Results for crystals that contain rhodium: Fermi velocity, density of states near the Fermi level and volume per atom

For 7 crystals that contain rhodium, the table gives the Fermi velocity, density of states near the Fermi level and volume per atom as calculated with WC in Quantum ESPRESSO 7.5.

| crystal | mean Fermi velocity (×10⁵ m/s) | DOS within 0.2 eV of the Fermi level (states/eV per atom) | volume per atom (Å³) |
|---|---|---|---|
| ZrRh2Sn (Heusler) | 2.9 | 0.9 | 16.854 |
| FeRh (CsCl type) | 3.0 | 0.9 | 13.140 |
| InRh (CsCl type) | 3.8 | 0.6 | 16.269 |
| TaRh3 (Cu3Au type) | 5.3 | 0.5 | 14.342 |
| NbRh (P4/mmm) | 6.1 | 0.8 | 15.431 |
| RhPb (NiAs type) | 7.4 | 0.4 | 20.334 |
| Al2CuRh (Heusler) | 8.5 | 0.3 | 13.121 |

No evident pattern links the Fermi velocity to the volume per atom among these crystals. At the extremes of volume per atom stand RhPb with 20.334 Å³ and Al2CuRh with 13.121 Å³.